Maximum shift of a host atom, density of states near the Fermi level, outward shift of the neighbours and defect formation energy computed for niobium vacancies in crystals that contain carbon

This table contains calculated values of maximum shift of a host atom, density of states near the Fermi level, outward shift of the neighbours and defect formation energy for 7 niobium vacancies in crystals that contain carbon. The calculations used PBEsol and were carried out in Quantum ESPRESSO 7.5.

\begin{tabular}{lrrrrrr}
\hline
crystal & crystal structure & defect & max. shift of a host atom (Å) & DOS within 0.4 eV of the Fermi level (states/eV per atom) & mean outward shift of neighbours (Å) & defect formation energy (eV) \\
\hline
NbVCN & P3m1 & Nb vacancy, −1.5\% biaxial strain in the (0001) plane, cell of 35 atoms & 0.071 & 0.4 & 0.0 & 3.4 \\
Nb4CN3 & Fmm2 & Nb vacancy (next to 2 C and 4 N), cell of 23 atoms & 0.142 & 0.3 & 0.1 & 4.4 \\
NbMo2CN2 & P-6m2 & Nb vacancy, cell of 23 atoms & 0.064 & 0.3 & 0.1 & 3.0 \\
NbVC2 & R-3m & Nb vacancy, cell of 27 atoms & 0.124 & 0.4 & 0.0 & 4.8 \\
Nb2C & Pnma & Nb vacancy (site 1 of 2), cell of 23 atoms & 0.077 & 0.6 & 0.0 & 4.1 \\
Nb3CN2 & P-6m2 & Nb vacancy (next to 6 N), cell of 23 atoms & 0.126 & 0.4 & 0.1 & 4.3 \\
Nb3AlC2 & P6\_3/mmc & Nb vacancy (3-fold site), cell of 47 atoms & 0.091 & 0.3 & 0.0 & 4.1 \\
\hline
\end{tabular}

On the whole, defect formation energy follows maximum shift of a host atom. Entries with a larger maximum shift of a host atom mostly show a higher defect formation energy. The tendency does not hold for the Nb vacancy in Nb4CN3 compared with the Nb vacancy in NbVC2. Although the maximum shift of a host atom of the Nb vacancy in Nb4CN3 is larger (0.142 Å against 0.124 Å), its defect formation energy, 4.4 eV, is lower than the 4.8 eV of the Nb vacancy in NbVC2. The largest value of maximum shift of a host atom is found for the Nb vacancy in Nb4CN3, the smallest for the Nb vacancy in NbMo2CN2. The two values are 0.142 Å and 0.064 Å.

All defects are treated as neutral, with energies given for exchange of atoms with the pure elements.